The table below lists the defect formation energy and gap between filled and empty levels of 9 selenium vacancies in crystals that contain selenium, which I calculated with rev-vdW-DF2 in Quantum ESPRESSO 7.5.

\begin{tabular}{lrrrr}
\hline
crystal & crystal structure & defect & defect formation energy (eV) & gap between filled and empty levels (eV) \\
\hline
Mo2Te3Se & P3m1 & Se vacancy, cell of 23 atoms & 3.456 & 0.000 \\
WTeSe & P-3m1 & Se vacancy, cell of 23 atoms & 3.420 & 0.411 \\
Mo2TeSe3 & P3m1 & Se vacancy (site 1 of 3), cell of 23 atoms & 3.254 & 0.022 \\
PdPtSe2S2 & P2\_1 & Se vacancy (site 1 of 2), cell of 23 atoms & 2.421 & 0.080 \\
GeSe & Pnma & Se vacancy, cell of 31 atoms & 2.132 & 0.562 \\
ZnSnSeS & R3m & Se vacancy, cell of 27 atoms & 1.905 & 0.426 \\
TiMoTe3Se & P3m1 & Se vacancy, cell of 23 atoms & 1.848 & 0.066 \\
GeSb2Se4 & – & Se vacancy (site 2 of 4), sheet, cell of 27 atoms & 1.560 & 0.203 \\
GeSnSe2S2 & C2/m & Se vacancy, cell of 35 atoms & 0.915 & 0.000 \\
\hline
\end{tabular}

Of the crystals in the table, 3 contain molybdenum. Their mean gap between filled and empty levels is 0.029 eV, against 0.280 eV for the remaining ones. In this set, the gap between filled and empty levels and the defect formation energy appear to vary independently of each other.

All defects here carry no charge. Their energies assume that atoms are exchanged with the pure elements.